Overview of volume per atom, bulk modulus and formation energy in crystals that contain hafnium

This table collects calculated volume per atom, bulk modulus and formation energy for 14 crystals that contain hafnium, obtained with LDA in Quantum ESPRESSO.

| crystal | volume per atom (Å³) | bulk modulus (GPa) | formation energy (eV/atom) |
|---|---|---|---|
| HfSeS (P3m1) | 21.944 | 39.98 | -1.522 |
| HfPtGe (half-Heusler) | 18.623 | 174.27 | -1.020 |
| HfInPd2 (Heusler) | 16.700 | 179.33 | -0.749 |
| HfGaPd2 (Heusler) | 15.500 | 189.41 | -0.775 |
| HfAu2 (I4/mmm) | 17.446 | 193.35 | -0.650 |
| Hf2TiC3 (P-3m1) | 11.250 | 267.41 | -0.958 |
| HfTi2C3 (I4/mmm) | 10.543 | 269.87 | -0.909 |
| Hf4C3N (Pm-3m) | 11.773 | 278.38 | -1.368 |
| Hf2VB6 (R-3m) | 8.950 | 280.57 | -0.929 |
| ZrHfN2 (P-6m2) | 11.354 | 289.56 | -2.154 |
| Hf2TaC3 (P-3m1) | 11.540 | 297.05 | -0.945 |
| HfTiN2 (P-6m2) | 10.149 | 298.48 | -2.083 |
| Hf4CN3 (Pm-3m) | 11.338 | 299.42 | -1.942 |
| HfN (rock salt) | 11.138 | 309.41 | -2.191 |

Most crystals with a higher bulk modulus show a smaller volume per atom, although the pattern is not strict. Against this tendency, Hf2TaC3 combines a higher bulk modulus than HfTi2C3 (297.05 GPa against 269.87 GPa) with a volume per atom that is larger (11.540 Å³ against 10.543 Å³).

Hf4CN3 and Hf2VB6 also break the tendency: Hf4CN3 has the higher bulk modulus, 299.42 GPa compared with 280.57 GPa, while its volume per atom of 11.338 Å³ is larger than the 8.950 Å³ of Hf2VB6. A mean bulk modulus of 295.05 GPa holds for the 5 crystals that contain nitrogen, and a mean of 210.14 GPa for all others.